**Crystals of three elements and their minimum direct gaps**

For 8 crystals of three elements, we calculated the minimum direct gaps with WC, running FLEUR. Here is what came out. Before these calculations, we relaxed all structures with r2SCAN. The mean atomic mass needs no calculation, since the formula fixes it.

```
crystal                    minimum direct gap (eV)  mean atomic mass (u)
Ge3Te2Se (P-3m1)                             0.311                 92.01
SrHfO3 (cubic perovskite)                    3.904                 62.82
ScBiO3 (R-3c)                                2.067                 60.39
Al4SbAs3 (Amm2)                              0.700                 56.81
LiTaO3 (R3c)                                 3.883                 47.18
LaAlO3 (R-3c)                                3.843                 42.78
Li2HfF6 (P-31m)                              7.673                 34.04
Sc3C2Cl (P-3m1)                              0.469                 32.39
```

Put side by side, the minimum direct gap and mean atomic mass values show no clear pattern.